**Computed mean nearest-neighbour distance, effective electron mass and minimum direct gap for crystals that contain zirconium**

What follows are the calculated mean nearest-neighbour distance, effective electron mass and minimum direct gap of 12 crystals that contain zirconium. The method was PBEsol, and the program was VASP 6.6.1.

| crystal | structure | mean nearest-neighbour distance (Å) | electron mass (mₑ) | minimum direct gap (eV) |
|---|---|---|---|---|
| ZrHf3Se8 | I-42m | 2.62 | 0.163 | 0.693 |
| ZrSn2N4 | R3m | 2.11 | 0.173 | 0.984 |
| LiZrAlPd | F-43m | 2.73 | 1.055 | 1.043 |
| ZrZnN2 | Ima2 | 1.96 | 0.889 | 1.064 |
| Zr3Ge3N8 | P-6 | 1.91 | 0.349 | 1.479 |
| CaZrTiPbO6 | F-43m | 2.13 | 0.631 | 2.496 |
| CaZrMoO6 | P312 | 1.99 | 1.970 | 2.875 |
| Zr2NbAlO8 | I-4 | 1.89 | 1.337 | 3.181 |
| Zr3Hf2O10 | I4/mmm | 2.18 | 0.832 | 3.505 |
| ZrHf2SiO8 | Amm2 | 1.91 | 1.176 | 3.540 |
| Mg2ZrO4 | Imma | 2.04 | 1.134 | 3.875 |
| ZrHfO4 | P2_12_12 | 2.03 | 1.403 | 4.372 |

Of all the crystals here, CaZrMoO6 has the largest effective electron mass, at 1.970 mₑ. ZrHf3Se8 has the smallest, at 0.163 mₑ. The minimum direct gap and the effective electron mass mostly move together. A larger minimum direct gap usually comes with a larger effective electron mass. Mg2ZrO4 and CaZrMoO6 break the pattern. The minimum direct gap of Mg2ZrO4, 3.875 eV, is larger than the 2.875 eV of CaZrMoO6. Even so, its effective electron mass is smaller: 1.134 mₑ against 1.970 mₑ.